# Density of states near the Fermi level and work function across films with (101) faces

Let's start with the table. It has 10 films with (101) faces, and the density of states near the Fermi level and work function for each come from calculations with r2SCAN in VASP 6.6.1. Just so it's clear, the relaxation of the structures was done earlier, with PBEsol.

| crystal | crystal structure | film | DOS within 0.2 eV of the Fermi level (states/eV per atom) | work function (eV) |
|---|---|---|---|---|
| NiRuSi4(101) | P4/mmm | 6.4 Å | 0.39 | 5.2 |
| TaNbIr2(101) | – | 9 Å, Ta at the surface | 0.81 | 4.8 |
| W3Si4As2(101) | – | 9 Å, As at the surface | 0.24 | 4.6 |
| NbMnIr2(101) | – | 9 Å, Mn at the surface | 0.78 | 4.5 |
| FeSn2(101) | I4/mcm | 4.1 Å | 0.61 | 4.3 |
| BaRu2As2(101) | I4/mmm | 11.8 Å | 0.58 | 4.2 |
| BaMn2Sb2(101) | I4/mmm | 4.2 Å | 0.44 | 4.1 |
| SrCo2As2(101) | I4/mmm | 7.4 Å | 0.43 | 4.0 |
| YB2C2(101) | P4/mbm | 8.8 Å | 0.19 | 3.4 |
| Ti2Pd(101) | – | 12 Å, Ti at the surface | 0.90 | 3.3 |

For density of states near the Fermi level, the two ends are Ti2Pd(101) at 0.90 states/eV per atom and YB2C2(101) at 0.19 states/eV per atom. Work function and density of states near the Fermi level don't seem to be connected in any clear way for these crystals.